The table below lists the minimum direct gaps of 11 crystals that contain phosphorus, as they were calculated with PBEsol in CP2K 2026.2. The crystal structures had been relaxed beforehand with r2SCAN. The mean atomic mass was not a result of the calculations. It followed directly from the formula.

| crystal | structure | minimum direct gap (eV) | mean atomic mass (u) |
|---|---|---|---|
| Ga5As3P2 | Imm2 | 0.8 | 63.5 |
| MgSnAsP | I2_12_12_1 | 0.9 | 62.2 |
| Ga2AsP | P3m1 | 0.8 | 61.3 |
| Ag3SnP7 | P2_1/m | 0.6 | 59.9 |
| AlGa2InP4 | Cm | 1.0 | 50.6 |
| AlGa4InP6 | P3m1 | 0.9 | 50.5 |
| Ba3AlPO7 | P6_3mc | 3.3 | 48.5 |
| AlGa5P6 | C222 | 1.5 | 46.8 |
| Al3InAsP3 | Cm | 1.7 | 45.5 |
| Al5As3P2 | R3m | 2.1 | 42.2 |
| K2BaMgP2O8 | P-3m1 | 5.5 | 30.7 |

Crystals with a larger minimum direct gap tended to have a lower mean atomic mass. An exception was found in MgSnAsP and Ag3SnP7. Although the minimum direct gap was larger for MgSnAsP (0.9 eV) than for Ag3SnP7 (0.6 eV), the mean atomic mass of MgSnAsP was higher: 62.2 u against 59.9 u. The largest minimum direct gap in the table was that of K2BaMgP2O8, 5.5 eV, and the smallest was that of Ag3SnP7, 0.6 eV.